The entries in the table are the maximum zone-centre phonon frequency without LO shift and minimum optical phonon frequency of 17 crystals of space group R3, computed with MACE-MPA-0+D3(BJ) in MACE. No calculation enters the mean atomic mass. It follows from the formula of each crystal.

```
crystal       max. phonon at Γ, no LO shift (cm⁻¹)  min. optical phonon at Γ (cm⁻¹)  mean atomic mass (u)
BSbN2                                      1071.24                              -47                 40.15
NaLiTaNbO6                                  911.94                              124                 39.98
KLiNb2O6                                    879.91                               75                 32.78
Li2TaPO6                                    828.08                              139                 32.18
Hf3Si3N8                                    805.38                               85                 52.27
Na2TaNbO6                                   782.72                              135                 41.58
Zr3Si3N8                                    722.84                              123                 33.57
Cd2GeSnO6                                   705.21                               67                 51.22
TiZn2GeO6                                   677.98                              132                 34.73
Sc2AlGaO6                                   671.34                              192                 28.26
AlGa2InO6                                   662.98                              147                 37.72
BaCe2SnO6                                   662.22                              -62                 63.23
LuGaIn2O6                                   605.11                              124                 57.03
Y2GaInO6                                    597.59                              130                 45.83
Cu6Hg3As4S12                                355.10                               35                 66.70
Al3GaSe6                                    312.94                               72                 62.45
BiSbI6                                      159.03                               35                136.52
```

As a rule, though not always, a crystal with a higher mean atomic mass has a lower minimum optical phonon frequency. An exception is found in Na2TaNbO6 and KLiNb2O6, where the crystal with the higher mean atomic mass, Na2TaNbO6 (41.58 u against 32.78 u), has the higher minimum optical phonon frequency, 135 cm⁻¹ against 75 cm⁻¹. Although the mean atomic mass is almost equal for BSbN2 (40.15 u) and NaLiTaNbO6 (39.98 u), the minimum optical phonon frequency differs markedly, -47 cm⁻¹ against 124 cm⁻¹. The mean minimum optical phonon frequency is 133 cm⁻¹ for the 5 crystals that contain gallium and 70 cm⁻¹ for all other crystals in the table. When reading the phonon table, keep in mind that a negative value is the usual way of writing an imaginary frequency. Even a single one is enough to conclude that the structure is not stable in this form.